For 12 crystals that contain germanium, the table gives the density of states near the Fermi level, volume per atom, minimum optical phonon frequency and elastic constant C11. These are calculated values, obtained with LDA in CP2K 2026.2.

```
crystal    structure  DOS within 0.2 eV of the Fermi level (states/eV per atom)  volume per atom (Å³)  min. optical phonon at Γ (cm⁻¹)  C11 (GPa)
ScInGeTe4        R3m                                                      0.332                28.188                               22      71.54
SiGe2Pb         P3m1                                                      0.090                24.699                               42     117.41
Ge5Pb          I-4m2                                                      0.053                24.188                               47     118.20
Ge2Se3S         P3m1                                                      0.221                20.890                               26     128.71
GeSn2C           R3m                                                      0.145                20.838                               61     127.95
GeSn2C         P-4m2                                                      0.093                20.645                               82     150.81
GeSeS          P-3m1                                                      0.202                20.111                               28     134.76
Ge7C              R3                                                      0.181                17.596                               85     149.24
NiGe2       fluorite                                                      0.353                14.682                              178     172.98
CoNiGe4         R-3m                                                      0.316                14.355                               75     198.50
CoGe2       fluorite                                                      0.437                14.162                              181     198.53
Cr3Ge2         P-6m2                                                      0.671                13.026                              113     316.62
```

- If we compare two crystals, the one with the larger volume per atom will in most cases have the lower minimum optical phonon frequency.
- SiGe2Pb and Ge2Se3S go against this. Although SiGe2Pb has the larger volume per atom of the two (24.699 Å³ and 20.890 Å³), its minimum optical phonon frequency of 42 cm⁻¹ is higher than the 26 cm⁻¹ of Ge2Se3S.
- Of all the crystals in the table, CoGe2 has the highest minimum optical phonon frequency, 181 cm⁻¹, and ScInGeTe4 the lowest, 22 cm⁻¹.
- CoNiGe4 and CoGe2 have nearly the same volume per atom, 14.355 Å³ and 14.162 Å³, but clearly different minimum optical phonon frequencies: 75 cm⁻¹ and 181 cm⁻¹.